## Bulk modulus and elastic constant C13 of crystals that contain chlorine

We calculated the bulk modulus and elastic constant C13 of 8 crystals that contain chlorine with PET-MAD-S 1.6, using UPET, and the results are collected in the following table.

```
crystal           bulk modulus (GPa)  C13 (GPa)
Ca2PCl (P3m1)                     39       24.4
LiCuBrCl (P3m1)                   38       26.2
BaSrCl2F2 (R-3m)                  30       25.6
NaLiBrCl (R3m)                    28       17.2
Pb2SbCl (P3m1)                    26       20.6
K4BrCl3 (R-3m)                    18       13.0
CsRbClF (P4/mmm)                  18        6.5
ZnCdCl4 (I-4)                      7        9.9
```

- The elastic constant C13 is highest for LiCuBrCl (26.2 GPa) and lowest for CsRbClF (6.5 GPa).
- The data suggest that the elastic constant C13 is generally higher in crystals whose bulk modulus is higher.
- One departure from the trend involves Ca2PCl and LiCuBrCl: Ca2PCl has the higher bulk modulus of the two (39 GPa versus 38 GPa) but the lower elastic constant C13 (24.4 GPa versus 26.2 GPa).